## Computed volume per atom and density across crystals that contain oxygen

The following table gathers 11 crystals that contain oxygen, together with their volume per atom and density as calculated at the PET-MAD-S 1.6 level in UPET. Keep in mind that the mean atomic mass needs no calculation at all: the formula alone determines it.

```
crystal	mean atomic mass (u)	volume per atom (Å³)	density (g/cm³)
Zn4Se3O (P-43m)	64.3	19.5	5.48
PbCO3 (Pnma)	53.4	13.6	6.54
Nb3WO8 (P2/m)	49.2	11.6	7.06
GaInSnO5 (P2/m)	47.9	12.8	6.20
Sb2O5 (P2_1/c)	46.2	11.5	6.68
AlWO4 (P2_1/c)	45.8	10.1	7.50
SiGeSn2O8 (R3m)	38.8	23.2	2.78
SrTiO3 (P2_1/m)	36.7	16.4	3.71
MgZn3O4 (Cm)	35.6	11.8	5.00
TiGe2O6 (C2)	32.1	15.2	3.51
LiNbO3 (R-3c)	29.6	10.6	4.63
```

On the whole, the volume per atom falls as the density rises: where the density is higher, the volume per atom is usually smaller. You can see an exception in PbCO3 and LiNbO3: PbCO3 has the higher density of the two, 6.54 g/cm³ compared with 4.63 g/cm³, and still its volume per atom (13.6 Å³) is larger than that of LiNbO3 (10.6 Å³). For PbCO3, the larger volume per atom is outweighed by heavier atoms, with a mean atomic mass of 53.4 u against 29.6 u for LiNbO3. Dividing mass by volume per atom then gives PbCO3 the higher density. As for the volume per atom, the two ends of the range are marked by SiGeSn2O8 with 23.2 Å³ and by AlWO4 with 10.1 Å³.